The minimum direct gap and mean nearest-neighbour distance of 8 crystals that contain tungsten follow. They were calculated with VASP, using r2SCAN+rVV10.

| crystal | structure | minimum direct gap (eV) | mean nearest-neighbour distance (Å) |
|---|---|---|---|
| WCl6 | Im-3m | 2.3 | 2.289 |
| WGeO4 | P2/c | 2.2 | 1.857 |
| MgHgW2O8 | P2 | 3.0 | 1.898 |
| WSeS | P6_3mc | 1.8 | 2.453 |
| WS2 | R3m | 2.0 | 2.405 |
| W3MoTe8 | Imm2 | 1.0 | 2.725 |
| WSeS | R3m | 1.8 | 2.449 |
| WMoSe4 | C2/m | 1.4 | 2.530 |

The largest mean nearest-neighbour distance belongs to W3MoTe8, at 2.725 Å. The smallest mean nearest-neighbour distance belongs to WGeO4, at 1.857 Å. As a rule, the minimum direct gap is smaller where the mean nearest-neighbour distance is larger. The rule is not strict. Compare WCl6 and WGeO4. The mean nearest-neighbour distance of WCl6 is larger: 2.289 Å against 1.857 Å. But its minimum direct gap is larger: 2.3 eV against 2.2 eV.